### The net spin moment per atom and surface energy of films that contain iron

The table below lists the calculated net spin moment per atom and surface energy of 14 films that contain iron. All values were obtained with PBEsol in GPAW.

```
crystal          crystal structure    film  net moment per atom (μB)  surface energy (J/m²)
VFe(110)                 CsCl type   4.0 Å                      0.02                  2.608
FeW3(110)                    Fm-3m   4.4 Å                      0.33                  3.109
RbFeS2(001)                   C2/c   9.5 Å                      0.50                  0.547
FeB(001)                      Cmcm   4.4 Å                      0.74                  3.473
FeMo2(11-20)             CdI2 type   8.7 Å                      0.80                  2.877
KFeCl3(001)                   Pnma  21.3 Å                      0.80                  0.250
MgFeO2(11-20)                 R-3m   8.9 Å                      1.00                  1.635
CrFeTeSe(11-20)               P3m1   7.7 Å                      1.16                  0.750
Fe2AsI(11-20)                P-6m2   7.5 Å                      1.27                  0.914
FeCo2Ge(110)               Heusler   8.0 Å                      1.29                  1.897
FePd(10-10)              NiAs type   9.2 Å                      1.64                  1.810
FePt(101)                   P4/mmm   4.4 Å                      1.82                  2.081
Fe5Ni2(100)                   C2/m   4.1 Å                      2.13                  2.639
Fe3Co(110)                  P4/mmm   4.0 Å                      2.39                  2.748
```

Knowing the surface energy of one of these crystals says little about its net spin moment per atom. A close match in surface energy does not guarantee a close match in net spin moment per atom. VFe(110) and Fe5Ni2(100) lie at 2.608 J/m² and 2.639 J/m² in the one, yet at 0.02 μB and 2.13 μB in the other.